**A table of minimum direct gaps for crystals of space group I-4**

The minimum direct gaps of 15 crystals of space group I-4 were calculated with HSEsol in VASP, and the results are collected in the following table. The calculations were done on structures relaxed beforehand with a separate method, PBEsol. Note that the column for the mean atomic mass comes from the formula alone and not from the calculations.

| crystal | minimum direct gap (eV) | mean atomic mass (u) |
|---|---|---|
| LiSiBO4 | 8.9 | 16 |
| VBO4 | 4.4 | 21 |
| Al2AsPO8 | 6.6 | 24 |
| Mg4SiSnO8 | 4.5 | 27 |
| Si9Ge | 1.8 | 33 |
| AlGaCdS4 | 3.5 | 48 |
| MgCu2SnS4 | 1.4 | 50 |
| Cd4SiSnO8 | 2.4 | 52 |
| Cu2ZnSnS4 | 1.2 | 55 |
| GaInCu2S4 | 1.6 | 55 |
| GaInCu2Se4 | 1.0 | 78 |
| GaInCu2Te4 | 1.0 | 103 |
| GaCuI4 | 2.9 | 107 |
| Ga2CdTe4 | 1.8 | 109 |
| In2CdTe4 | 1.4 | 122 |

If we order the crystals by mean atomic mass, the minimum direct gap mostly decreases along the list, so a higher mean atomic mass tends to come with a smaller minimum direct gap. A case that runs against it is GaCuI4, whose mean atomic mass of 107 u exceeds the 50 u of MgCu2SnS4, while its minimum direct gap of 2.9 eV is larger than the value for MgCu2SnS4, 1.4 eV. Among the crystals, 5 contain oxygen. Their mean minimum direct gap is 5.4 eV, against 1.8 eV for the others. We should add that calculations like these do not establish that all of the crystals can be made. Some of them exist only on paper.